For 13 crystals that contain oxygen, the maximum atomic spin moments were calculated with LDA using FLEUR MaX-R8.1, and the results are collected in the table below. Structural relaxation was carried out separately, using PBE, before the properties were calculated. The mean atomic mass column is taken from the formula rather than from the calculations.

```
crystal    structure  mean atomic mass (u)  max. spin moment of an atom (μB)
LaGdTeO2        P3m1                  91.2                              6.86
LaMnSbO       P4/nmm                  82.9                              3.08
LaGdSeO2        P3m1                  81.4                              6.88
Gd2O3          P-3m1                  72.5                              6.88
MnCd3O4        Pm-3m                  57.0                              4.43
HfFe2O4       spinel                  50.6                              3.54
Pr2TiAlO6        R-3                  45.3                              2.18
Li2CuW2O8        P-1                  44.1                              0.00
CoO            I-4m2                  37.5                              1.90
MnO             R-3m                  35.5                              4.23
TiNbO4         P-4m2                  34.1                              0.40
CrGaO3           R3c                  33.9                              2.63
Mg3NiO4        Pm-3m                  24.5                              0.00
```

The mean atomic mass and the maximum atomic spin moment broadly move together: crystals with a higher mean atomic mass mostly show a larger maximum atomic spin moment. For Li2CuW2O8 and CrGaO3 the pattern is reversed: Li2CuW2O8 has the higher mean atomic mass (44.1 u vs 33.9 u) but the smaller maximum atomic spin moment (0.00 μB vs 2.63 μB). LaMnSbO and MnCd3O4 provide a further counter-example. The mean atomic mass is higher for LaMnSbO than for MnCd3O4, at 82.9 u and 57.0 u respectively, whereas the maximum atomic spin moment of LaMnSbO (3.08 μB) is smaller than that of MnCd3O4 (4.43 μB). A near-identical mean atomic mass, 82.9 u for LaMnSbO and 81.4 u for LaGdSeO2, does not bring a similar maximum atomic spin moment. The values are 3.08 μB and 6.88 μB.